### Computed density of states near the Fermi level and Fermi velocity of crystals of three elements

The following 12 crystals of three elements were calculated with vdW-DF in SIESTA 5.4.2, and the table reports their density of states near the Fermi level and Fermi velocity. All calculations start from structures relaxed with PBEsol. The mean atomic mass requires no calculation beyond the chemical formula of each crystal.

```
crystal           mean atomic mass (u)  DOS within 0.2 eV of the Fermi level (states/eV per atom)  mean Fermi velocity (×10⁵ m/s)
WMoC (P3m1)                      97.27                                                        0.5                           6.537
WSiGe (I4mm)                     94.85                                                        0.2                           4.957
Ti2ZnAg (P4/mmm)                 67.25                                                        1.1                           3.165
Ti2ZnPt (P4/mmm)                 89.05                                                        1.0                           2.858
TaSiC2 (R3m)                     58.26                                                        0.4                           3.662
ZnCdPt2 (P4/mmm)                141.99                                                        0.2                          10.949
ZnTlPt2 (P4/mmm)                164.98                                                        0.5                           5.345
Ti2ZnPd (P4/mmm)                 66.88                                                        1.1                           2.578
Fe2PdPt (Pmmm)                  103.30                                                        0.6                           4.444
LaZnPt2 (P4/mmm)                148.61                                                        0.4                           6.390
ZnAgPt2 (P4/mmm)                140.85                                                        0.3                           9.752
NbSiC2 (R3m)                     36.25                                                        0.5                           3.336
```

There is a general tendency for the Fermi velocity to decrease as the density of states near the Fermi level increases, with some departures from it. A case that does not fit is the comparison of WMoC (density of states near the Fermi level 0.5 states/eV per atom, Fermi velocity 6.537 ×10⁵ m/s) with WSiGe (density of states near the Fermi level 0.2 states/eV per atom, Fermi velocity 4.957 ×10⁵ m/s), where the higher density of states near the Fermi level is accompanied by a higher Fermi velocity.